## Computed surface energy and mean nearest-neighbour distance for films that contain magnesium

The table lists the calculated surface energy and mean nearest-neighbour distance of 12 films that contain magnesium, obtained with SevenNet-0 in SevenNet.

```
crystal          crystal structure    film  surface energy (J/m²)  mean nearest-neighbour distance (Å)
MgSiO3(0001)                   R-3  13.7 Å                    1.0                               1.8246
MgZn3O4(010)                    Cm   4.9 Å                    1.0                               1.9213
MgZnO2(11-20)                 P3m1   6.5 Å                    1.1                               1.9283
Mg2Ti3O8(100)                 C2/m  14.6 Å                    0.7                               1.9425
MgZnCdO3(11-20)               P3m1   6.3 Å                    1.1                               2.0021
Mg5ZnO6(010)                  Cmmm   6.3 Å                    0.9                               2.1178
MgZn3S4(100)                Pmn2_1   3.8 Å                    0.4                               2.2870
MgCdTeS(11-20)                P3m1   8.6 Å                    0.2                               2.5242
Mg2SeS(010)                   Pmmn  16.0 Å                    0.3                               2.6218
YMgTl(10-10)                 P-62m  19.4 Å                    0.8                               3.0201
Mg2Cd(001)                    Cmcm  12.6 Å                    0.5                               3.0516
CaMg2(10-10)              P6_3/mmc  16.2 Å                    0.4                               3.2414
```

Among these crystals, CaMg2(10-10) has the largest mean nearest-neighbour distance, at 3.2414 Å, and MgSiO3(0001) the smallest mean nearest-neighbour distance, at 1.8246 Å. The crystals with a larger mean nearest-neighbour distance mostly have a lower surface energy. Against this tendency, YMgTl(10-10) has a larger mean nearest-neighbour distance than MgZn3S4(100) (3.0201 Å and 2.2870 Å) and still a higher surface energy (0.8 J/m² and 0.4 J/m²). For MgZnO2(11-20) and Mg2Ti3O8(100), the mean nearest-neighbour distance is almost the same (1.9283 Å, 1.9425 Å), while the surface energy differs clearly (1.1 J/m², 0.7 J/m²).